The table below lists the mean nearest-neighbour distance, surface energy and work function of 6 films with (010) faces that contain silicon, calculated with PBEsol in SIESTA.

```
crystal        crystal structure    film  mean nearest-neighbour distance (Å)  surface energy (J/m²)  work function (eV)
TiSi(010)                   Cmmm  10.3 Å                                 2.62                  1.484                 3.5
SrZn2Si2(010)               Imm2   8.9 Å                                 2.61                  0.934                 3.3
TiVSi4(010)                 Amm2   3.5 Å                                 2.48                  2.382                 4.4
PtSi(010)                   Pnma   5.5 Å                                 2.39                  1.839                 4.8
CoNiSiGe(010)             Pmc2_1  11.6 Å                                 2.27                  2.379                 4.1
NiSi2P3(010)                Imm2  11.1 Å                                 2.25                  0.983                 5.5
```

Looking at the mean nearest-neighbour distance, NiSi2P3(010) is at the low end of the table with 2.25 Å and TiSi(010) at the high end with 2.62 Å. In general, where the mean nearest-neighbour distance is larger, the work function is smaller, with some exceptions. TiSi(010) and SrZn2Si2(010) go against this: TiSi(010) has a mean nearest-neighbour distance of 2.62 Å and SrZn2Si2(010) one of 2.61 Å, but the work function is 3.5 eV for TiSi(010) and 3.3 eV for SrZn2Si2(010), so that of TiSi(010) is larger.